In this section we compare 6 crystals that contain tin. With WC in FLEUR, we calculate their minimum direct gaps, which the table lists. We first relax all structures with PBE+D3(BJ) and then carry out the calculations on them. We obtain the mean atomic mass from the formula, not from the calculations.

| crystal | structure | minimum direct gap (eV) | mean atomic mass (u) |
|---|---|---|---|
| PtSnSe2S2 | P-3m1 | 0.96 | 89.31 |
| Sn3Se5S | R3 | 0.67 | 87.01 |
| SnSeS | P-3m1 | 1.05 | 76.58 |
| PtSnS4 | P3m1 | 1.40 | 73.67 |
| SnS2 | P6_3mc | 1.33 | 60.94 |
| ZnSnO2 | P4mm | 1.80 | 54.02 |

As a rule, the table shows a smaller minimum direct gap for crystals whose mean atomic mass is higher. PtSnSe2S2 does not follow this trend. Its mean atomic mass is higher than that of Sn3Se5S (89.31 u against 87.01 u), but its minimum direct gap is larger (0.96 eV against 0.67 eV). Averaged over the 3 crystals that contain selenium, the minimum direct gap is 0.89 eV. For the remaining crystals, the mean is 1.51 eV.